This entry collects the outward shift of the neighbours, maximum shift of a host atom and gap between filled and empty levels of 13 oxygen vacancies. The values are results of r2SCAN calculations performed with the unnamed plane-wave code.

| crystal | crystal structure | defect | mean outward shift of neighbours (Å) | max. shift of a host atom (Å) | gap between filled and empty levels (eV) |
|---|---|---|---|---|---|
| Ba3Zr2O7 | I4/mmm | O vacancy (site 3 of 3), cell of 23 atoms | 0.10 | 0.1 | 0.00 |
| Lu4NbAlO10 | Cc | O vacancy (site 5 of 10), cell of 31 atoms | 0.09 | 0.9 | 1.58 |
| La2O3 | P-3m1 | O vacancy (6-fold site), cell of 29 atoms | 0.07 | 0.1 | 0.69 |
| MgTiO3 | C2/m | O vacancy (4-fold site), cell of 29 atoms | 0.04 | 0.1 | 0.81 |
| La2Lu2Y2O9 | P3m1 | O vacancy (next to 3 La, 3 Lu and 6 O), cell of 44 atoms | 0.03 | 0.1 | 1.24 |
| YAlO3 | Imma | O vacancy (5-fold site), cell of 39 atoms | 0.00 | 0.0 | 2.07 |
| W4S3O5 | – | O vacancy (site 4 of 4), sheet, cell of 35 atoms | -0.01 | 0.1 | 0.98 |
| SnSiO4 | C222_1 | O vacancy (site 2 of 2), cell of 23 atoms | -0.16 | 0.5 | 3.68 |
| Ca3SiO5 | R3m | O vacancy (site 5 of 9), cell of 26 atoms | -0.16 | 0.2 | 2.98 |
| CaGa4O7 | C2/c | O vacancy (site 3 of 4), cell of 23 atoms | -0.22 | 0.3 | 3.09 |
| Ge2SnO6 | C2 | O vacancy (site 3 of 3), cell of 35 atoms | -0.24 | 0.3 | 3.10 |
| BaO2 | Pnma | O vacancy (site 2 of 2), cell of 23 atoms | -0.29 | 0.3 | 3.85 |
| K2CO3 | C2/c | O vacancy (site 2 of 2), cell of 35 atoms | -0.31 | 0.3 | 3.25 |

The largest outward shift of the neighbours in the table belongs to the O vacancy in Ba3Zr2O7 (0.10 Å). The smallest is that of the O vacancy in K2CO3 (-0.31 Å). The outward shift of the neighbours generally decreases as the gap between filled and empty levels increases. Where the gap between filled and empty levels is larger, the outward shift of the neighbours is for the most part smaller. The tendency does not hold for the O vacancy in Lu4NbAlO10 and the O vacancy in MgTiO3. With a gap between filled and empty levels of 1.58 eV, the O vacancy in Lu4NbAlO10 lies above the O vacancy in MgTiO3 at 0.81 eV, yet the outward shift of the neighbours of the O vacancy in Lu4NbAlO10 is larger, with 0.09 Å against 0.04 Å.